For 14 crystals that contain manganese we computed the density and volume per atom with PET-OMat-S in UPET, and the results are collected in the table. The mean atomic mass is not a calculated property here. It is taken straight from the composition given by the formula.

| crystal | density (g/cm³) | volume per atom (Å³) | mean atomic mass (u) |
|---|---|---|---|
| Mn2HgIr4Ge (R-3m) | 15.951 | 15.0 | 144.0 |
| Mn5Ni4Pt3 (Pm) | 11.667 | 13.0 | 91.2 |
| MnAuSn (half-Heusler) | 9.542 | 21.5 | 123.5 |
| MnNi (Amm2) | 8.760 | 10.8 | 56.8 |
| Mn3Ga4Ni9 (P4/mmm) | 8.486 | 11.9 | 60.7 |
| MnFe3Ni4 (I4/mmm) | 8.412 | 11.3 | 57.2 |
| MnFe6Co (I4/mmm) | 8.200 | 11.4 | 56.1 |
| NbMnC2 (Amm2) | 7.429 | 9.6 | 43.0 |
| MnZnGaCoN (Pmmm) | 7.209 | 12.1 | 52.6 |
| Mn2Cd2Te3Se (P3m1) | 6.471 | 25.5 | 99.6 |
| ScVMnCo (P4mm) | 6.429 | 13.5 | 52.4 |
| NdMn2Si2 (I4/mmm) | 6.260 | 16.5 | 62.1 |
| MnRuO4 (Cmmm) | 5.740 | 10.6 | 36.7 |
| MnCoO2 (R-3m) | 5.680 | 10.7 | 36.5 |

The largest volume per atom belongs to Mn2Cd2Te3Se (25.5 Å³), the smallest volume per atom to NbMnC2 (9.6 Å³). The mean atomic mass and the volume per atom broadly move together here. Where the mean atomic mass is higher, the volume per atom is mostly larger too. The tendency does not hold for MnFe3Ni4 and ScVMnCo. The mean atomic mass of MnFe3Ni4 is higher, 57.2 u compared with 52.4 u, but its volume per atom, 11.3 Å³, is smaller than that of ScVMnCo, 13.5 Å³.